Calculated volume per atom and density of crystals with the zinc-blende structure

The calculations used HSEsol as implemented in VASP 6.6.1. They were carried out for 8 crystals with the zinc-blende structure. The table gives the resulting volume per atom and density. The mean atomic mass depends only on the formula. It is not an output of the calculations.

| crystal | volume per atom (Å³) | mean atomic mass (u) | density (g/cm³) |
|---|---|---|---|
| GaSb | 27.9 | 96 | 5.7 |
| BeTe | 22.0 | 68 | 5.1 |
| GaAs | 22.3 | 72 | 5.4 |
| HgSe | 28.7 | 140 | 8.1 |
| ZnS | 19.3 | 49 | 4.2 |
| SiC | 10.2 | 20 | 3.3 |
| BAs | 13.4 | 43 | 5.3 |
| BN | 5.8 | 12 | 3.6 |

Ranking the crystals by mean atomic mass gives exactly their ranking by volume per atom. No crystal in the table exceeds the volume per atom of HgSe, which is 28.7 Å³. None falls below that of BN, which is 5.8 Å³.